Summary of formation energy and density of states near the Fermi level for crystals of space group Immm

Calculations with r2SCAN in GPAW gave the formation energy and density of states near the Fermi level listed here for 7 crystals of space group Immm. The mean atomic mass was derived from the formula rather than computed.

```
crystal	mean atomic mass (u)	formation energy (eV/atom)	DOS within 0.2 eV of the Fermi level (states/eV per atom)
Ag3SCl2	71.10	-0.4030	0.361
GaIn2Te2Se	105.59	-0.3810	0.343
Sr3Al2Si2	53.28	-0.4866	0.264
Ag8S	99.45	0.1447	0.157
Ba3Al2Si2	74.59	-0.4558	0.398
Ag3SF2	65.61	-0.8394	0.294
Ca3Al2Si2	32.91	-0.4958	0.248
```

The lowest formation energy in the table belonged to Ag3SF2 (−0.8394 eV/atom), the highest to Ag8S (0.1447 eV/atom). Crystals with a higher mean atomic mass mostly had a higher formation energy as well. One exception was GaIn2Te2Se: its mean atomic mass was higher than that of Ag8S (105.59 u against 99.45 u), yet its formation energy was lower (−0.3810 eV/atom against 0.1447 eV/atom). For Ca3Al2Si2 −0.4958 eV/atom, Sr3Al2Si2 −0.4866 eV/atom, Ba3Al2Si2 −0.4558 eV/atom, the formation energy went up with each step down the group.